Crystals that contain lutetium: effective electron mass and minimum direct gap

For each of 9 crystals that contain lutetium, effective electron mass and minimum direct gap are given. These were obtained with PBEsol, run in VASP.

| crystal | structure | electron mass (mₑ) | minimum direct gap (eV) |
|---|---|---|---|
| LuTlTe2 | I4/mcm | 0.3 | 0.886 |
| LuNbPb2O6 | Fm-3m | 0.3 | 2.369 |
| LuCuNCl | P3m1 | 0.4 | 2.074 |
| LuYBi2O6 | P3m1 | 0.4 | 2.134 |
| LaLuAl2O6 | Pm | 0.5 | 2.307 |
| LuSbO3 | R-3 | 0.6 | 3.018 |
| LuNbO4 | I4_1/amd | 1.0 | 4.027 |
| LaLuY2O6 | Pm | 1.1 | 4.075 |
| LuTa4AgO12 | P-1 | 1.5 | 2.475 |

Where the effective electron mass is larger, the minimum direct gap is usually larger as well. Compare LuCuNCl (effective electron mass 0.4 mₑ, minimum direct gap 2.074 eV) with LuNbPb2O6 (effective electron mass 0.3 mₑ, minimum direct gap 2.369 eV). LuCuNCl has the larger effective electron mass, yet the smaller minimum direct gap.